Values of density and mean nearest-neighbour distance for 7 crystals that contain oxygen follow. They were calculated with PET-OMat-S+D3(BJ) in UPET. Unlike the other columns, the mean atomic mass is taken from the formula.

```
crystal,structure,mean atomic mass (u),density (g/cm³),mean nearest-neighbour distance (Å)
Zn3Pb2P2O2,I4/mmm,78.3,7.87,2.3609
ZnCd3O4,P-43m,58.3,6.29,2.0783
ZnSn7O8,Pmm2,64.0,6.20,2.1781
ScInO3,P6_3/mmc,41.6,5.27,2.1200
BaNb2V2O11,R-3m,37.6,3.85,1.8557
CaO,rock salt,28.0,3.38,2.3967
ScH3O3,P2_1/c,13.7,2.55,1.1498
```

The density ranges from 2.55 g/cm³ for ScH3O3 to 7.87 g/cm³ for Zn3Pb2P2O2. A higher density tends to go with a higher mean atomic mass, with some exceptions. The trend does not hold for ZnCd3O4 and ZnSn7O8. ZnCd3O4 has the higher density, 6.29 g/cm³ against 6.20 g/cm³, but its mean atomic mass is lower, 58.3 u against 64.0 u. The mean density is 6.79 g/cm³ among the 3 crystals that contain zinc and 3.76 g/cm³ among the others.